### Table of Debye temperature and longitudinal speed of sound across crystals that contain aluminium

Using PET-OMat-S in UPET 0.3.1, we computed the Debye temperature and longitudinal speed of sound of 17 crystals that contain aluminium. The table summarizes what came out. The mean atomic mass in the table is not a calculated result. It follows directly from the formula.

```
crystal	mean atomic mass (u)	elastic Debye temperature (K)	longitudinal speed of sound (km/s)
AlIn3Ag4Se8 (C2)	90	182.5	3.49
AlGa5Sb3As2P (Pm)	77	291.8	4.48
Al4SbAs3 (Pm-3m)	57	300.9	4.86
NbAlSe2O2 (Cmmm)	52	329.6	5.74
Sr3AlN3 (P6_3/m)	47	356.6	5.04
Al2Ga3As4P (R3m)	59	357.5	5.29
AlRh (P3m1)	65	384.2	5.43
AlGaInP3 (Cm)	51	386.8	5.81
TiAl2Co (R-3m)	40	405.6	6.03
MnAl2 (fluorite)	36	446.3	6.41
AlCoCu (I4mm)	50	454.4	5.91
Al5Co (P2/m)	32	471.2	6.58
AlCo2Ni (P2_1/m)	51	478.2	5.98
AlGa3P2N2 (P3m1)	41	489.1	6.54
Al3Co (P6_3/mmc)	35	500.7	6.92
Al3AsPN (Imm2)	33	526.6	7.24
TaVAl2O8 (Cm)	34	574.2	7.36
```

The Debye temperature spans a range from 182.5 K for AlIn3Ag4Se8 up to 574.2 K for TaVAl2O8. Sorting by longitudinal speed of sound and by Debye temperature gives broadly similar orders, since crystals with a higher longitudinal speed of sound tend to have a higher Debye temperature. When NbAlSe2O2 and Al2Ga3As4P are compared, the tendency is reversed: NbAlSe2O2 has the higher longitudinal speed of sound, 5.74 km/s against 5.29 km/s, yet its Debye temperature is lower, 329.6 K against 357.5 K.